For 10 crystals that contain lead, the mean nearest-neighbour distance, density and formation energy given below were calculated with r2SCAN using GPAW. The mean atomic mass comes straight from the formula. It is not an output of the calculations.

```
crystal,structure,mean atomic mass (u),mean nearest-neighbour distance (Å),density (g/cm³),formation energy (eV/atom)
Si3Ge3PbC,P3m1,65.2,2.260,5.24,0.31
AgPb3,Fm-3m,182.4,3.301,10.94,0.15
Cu3Pb,R-3m,99.5,2.618,10.65,0.14
SiGe6Pb,Amm2,83.9,2.487,5.68,0.13
Ru4Si3Pb,R3,87.0,2.447,9.85,-0.23
CdPbTe2,I4/mcm,143.7,3.022,7.86,-0.38
SnPb2Se2S,I4mm,120.5,2.868,7.15,-0.58
SnPb3S4,Pmm2,108.6,2.799,6.82,-0.62
Ca2Pb,antifluorite,95.8,3.286,4.37,-0.72
Ge3PbO8,C2/m,46.1,1.912,7.38,-1.55
```

Which crystal has the largest mean nearest-neighbour distance? It is AgPb3, at 3.301 Å. The smallest belongs to Ge3PbO8, at 1.912 Å. A rough rule holds in this set. A higher mean atomic mass tends to come with a larger mean nearest-neighbour distance. Treat it as a tendency only. Here is a case that breaks the rule. SnPb2Se2S has a mean atomic mass of 120.5 u, Ca2Pb one of 95.8 u. So the mean atomic mass is higher for SnPb2Se2S. Its mean nearest-neighbour distance is 2.868 Å, though, and that is smaller than 3.286 Å for Ca2Pb.